This table covers 10 crystals that contain tellurium. For each crystal it gives the volume per atom and minimum direct gap. The values come from calculations with r2SCAN in VASP.

```
crystal        structure  volume per atom (Å³)  minimum direct gap (eV)
Be2TeSe            P-4m2                 19.91                     2.28
Be4HgTe5             I-4                 24.79                     2.53
Ga3AgAs2Te2        P-4m2                 26.52                     0.24
Ag2Te               Cmcm                 26.72                     0.59
Na2YTe2F            Cmmm                 28.54                     1.67
Zn2CdSnTe2Se2       Cmm2                 29.75                     1.45
Pb4TeSe2S           Pmmm                 29.91                     0.42
Mg4Te3S            P-4m2                 30.50                     2.70
NaYbTe2             R-3m                 30.71                     2.74
Cd4HgTe5            Imm2                 35.32                     0.76
```

No crystal in the table has a minimum direct gap above that of NaYbTe2, which is 2.74 eV. No crystal has one below that of Ga3AgAs2Te2, which is 0.24 eV. There is no clear link between the minimum direct gap and the volume per atom in this set.